This entry covers 19 point defects in crystals that contain titanium. Their substitution energy and maximum gap near the Fermi level come from PBE calculations run in CP2K 2026.2.

| crystal | crystal structure | defect | substitution energy (eV) | max. gap near the Fermi level (eV) |
|---|---|---|---|---|
| Rb2TiCl6 | Fm-3m | Ga-doped, cell of 36 atoms | 4.5 | 2.070 |
| TiSnPb2O6 | P4mm | In-doped, cell of 40 atoms | 0.8 | 1.415 |
| TiGe2SnO6 | R3m | Nb-doped, cell of 40 atoms | 1.3 | 1.290 |
| Ba2HfTiO6 | P4/mmm | V-doped, cell of 40 atoms | 2.5 | 1.322 |
| Ba2SrTi3O9 | Cm | Ta-doped, cell of 30 atoms | 0.0 | 2.060 |
| Ba2TiSnO6 | P4mm | Cl-doped, cell of 40 atoms | 3.7 | 1.488 |
| TiMn2SnO6 | R3 | In-doped, cell of 40 atoms | 4.7 | 0.717 |
| TiGeO4 | Cmmm | Nb-doped, cell of 24 atoms | 1.4 | 1.112 |
| La2Ti2O7 | Cmc2_1 | Y-doped, cell of 44 atoms | -0.3 | 2.951 |
| La2TiPbO6 | R-3 | Bi-doped, cell of 40 atoms | 7.9 | 1.070 |
| NaTiCu3Se4 | P-43m | K-doped, cell of 36 atoms | 0.2 | 1.347 |
| ZrHf2TiO8 | Pm | N-doped, cell of 24 atoms | 5.5 | 2.223 |
| Ti4SN4O | Cm | Si-doped, cell of 30 atoms | 2.0 | 0.384 |
| TiO2 | Pbca | Sb-doped, cell of 48 atoms | 7.1 | 2.301 |
| Sr2HfTiO6 | I4/m | N-doped, cell of 30 atoms | 5.2 | 1.884 |
| ZrTi2Pb3O9 | P4mm | N-doped, cell of 30 atoms | 4.7 | 1.421 |
| SrTiO3 | cubic perovskite | Ag-doped, cell of 40 atoms | 7.5 | 1.846 |
| HfTiO4 | Cm | Pd-doped, cell of 48 atoms | 9.1 | 1.142 |
| Ba2ZrTiO6 | Fm-3m | Rb-doped, cell of 40 atoms | 4.4 | 2.374 |

- Looking at the substitution energy, Y-doped La2Ti2O7 is at the low end of the table with -0.3 eV and Pd-doped HfTiO4 at the high end with 9.1 eV.
- Knowing the maximum gap near the Fermi level of a crystal in this table tells you little about its substitution energy.
- Although the maximum gap near the Fermi level is almost the same for In-doped TiSnPb2O6 and N-doped ZrTi2Pb3O9, at 1.415 eV and 1.421 eV, the substitution energy differs clearly: 0.8 eV against 4.7 eV.

The defects are neutral, and their energies are for atoms exchanged with the pure elements.